Density, minimum direct gap and lattice parameter a of crystals of space group P-42m that contain arsenic

The density, minimum direct gap and lattice parameter a were calculated for 7 crystals of space group P-42m that contain arsenic. The method is LDA. The program is CP2K. The calculations do not give the mean atomic mass. The formula does.

```
crystal     density (g/cm³)  minimum direct gap (eV)  a (Å)  mean atomic mass (u)
B4SbAs2P                5.2                     1.07  4.793                  43.2
AlGaB2As4               5.0                     0.66  5.113                  52.3
Ga4SbAsP2               5.0                     0.25  5.617                  67.2
Al4SbAsP2               3.4                     0.55  5.644                  45.8
Al4SbAs2P               3.7                     0.63  5.699                  51.3
AlGa2InAs4              5.1                     0.44  5.723                  72.6
Al4Bi2SbAs              5.4                     0.59  6.060                  90.3
```

Crystals with a larger lattice parameter a mostly have a higher mean atomic mass. One exception is Al4SbAsP2. It has a larger lattice parameter a than AlGaB2As4 (5.644 Å against 5.113 Å), but a lower mean atomic mass (45.8 u against 52.3 u). Al4SbAs2P and Ga4SbAsP2 are another exception. Al4SbAs2P has the larger lattice parameter a (5.699 Å against 5.617 Å), but its mean atomic mass is lower: 51.3 u against 67.2 u. For Ga4SbAsP2, the lattice parameter a is 5.617 Å and the mean atomic mass is 67.2 u. For Al4SbAsP2, they are 5.644 Å and 45.8 u. So the lattice parameter a matches closely, but the mean atomic mass clearly differs. The lattice parameter a ranges from 4.793 Å for B4SbAs2P to 6.060 Å for Al4Bi2SbAs.